Comparison of density and effective hole mass across crystals of three elements

For 10 crystals of three elements, we calculated the density and effective hole mass with r2SCAN in VASP, and the results are collected below.

| crystal | density (g/cm³) | hole mass (mₑ) |
|---|---|---|
| YNbO4 (Cmmm) | 5.13 | 2.3 |
| SiSn3O8 (R-3) | 7.04 | 2.2 |
| MgCdS2 (P4/mmm) | 4.36 | 0.4 |
| InAlSb2 (R3m) | 4.96 | 0.1 |
| CsPbI3 (P4/mbm) | 4.84 | 0.2 |
| Ag3SCl (R3) | 6.02 | 2.1 |
| CsGaS2 (C2/c) | 3.52 | 2.2 |
| In4As3P (P-43m) | 5.35 | 0.1 |
| B2SbAs (P-4m2) | 5.71 | 0.2 |
| Mg3Zn5Te8 (Pmm2) | 4.84 | 0.3 |

We see no consistent pattern between the effective hole mass and the density among these entries.